**Films with (11-20) faces: electron affinity, ionisation energy and minimum direct gap**

Listed below are 9 films with (11-20) faces together with their electron affinity, ionisation energy and minimum direct gap. All values were obtained from SCAN calculations performed in VASP 6.6.1. Prior to these calculations, all structures had been relaxed using PBE.

| crystal | crystal structure | film | electron affinity (eV) | ionisation energy (eV) | minimum direct gap (eV) |
|---|---|---|---|---|---|
| GaInAsP(11-20) | R3m | 6.2 Å | 4.605 | 5.3 | 1.0 |
| Al4GaP5(11-20) | R3m | 7.8 Å | 4.289 | 6.0 | 1.9 |
| Al2PN(11-20) | P3m1 | 8.7 Å | 3.795 | 5.3 | 1.5 |
| Ge(11-20) | P6_3/mmc | 16.2 Å, H-capped | 3.704 | 4.4 | 0.7 |
| Al2SbAs(11-20) | R3m | 4.2 Å | 3.697 | 5.6 | 2.1 |
| Cd5Te4S(11-20) | R3m | 4.6 Å | 3.514 | 5.7 | 2.2 |
| MgZnSeS(11-20) | P3m1 | 8.1 Å | 3.338 | 6.4 | 3.1 |
| Mg4TeSe3(11-20) | R3m | 6.5 Å | 3.106 | 5.9 | 2.9 |
| CsKBr2(11-20) | R-3m | 5.0 Å | 1.131 | 6.0 | 4.8 |

The electron affinity and the minimum direct gap broadly move in opposite directions: where the electron affinity is larger, the minimum direct gap is usually smaller. The tendency does not hold for Al4GaP5(11-20) and Ge(11-20). Although the electron affinity of Al4GaP5(11-20) is larger (4.289 eV compared with 3.704 eV), its minimum direct gap, 1.9 eV, is larger than that of Ge(11-20), 0.7 eV. The electron affinity ranges from 1.131 eV for CsKBr2(11-20) to 4.605 eV for GaInAsP(11-20).